The band gaps shown here for 12 crystals of space group Pm come from LDA calculations run in SIESTA. For the structures, we relied on a prior relaxation with rVV10. The mean atomic mass column comes straight from the chemical formula, not from the calculations.

| crystal | band gap (eV) | mean atomic mass (u) |
|---|---|---|
| CdSn5S6 | 0.545 | 74.86 |
| WMo3O12 | 1.289 | 41.48 |
| ZnGeSn2O4 | 0.731 | 54.93 |
| Hg3SnTe2Se2 | 0.000 | 141.70 |
| WMo3Se12 | 0.310 | 88.71 |
| WMoO6 | 1.293 | 46.97 |
| Ge3SnTe2Se2 | 0.491 | 93.72 |
| Cd3SnTe2Se2 | 0.000 | 108.64 |
| CdSn5O6 | 0.870 | 66.83 |
| Bi4Se3S3 | 1.031 | 116.90 |
| SnPb3Te2Se2 | 0.360 | 144.18 |
| WMo3S12 | 0.587 | 53.53 |

Crystals with a higher mean atomic mass tend to have a smaller band gap. Compare Bi4Se3S3 with CdSn5S6. Although the mean atomic mass of Bi4Se3S3 is higher (116.90 u against 74.86 u), its band gap is larger, at 1.031 eV against 0.545 eV. The series WMo3O12 1.289 eV, WMo3S12 0.587 eV, WMo3Se12 0.310 eV swaps one element for the next one down its group, and each time the band gap goes down. The 4 crystals that contain oxygen have a mean band gap of 1.046 eV, the others one of 0.415 eV.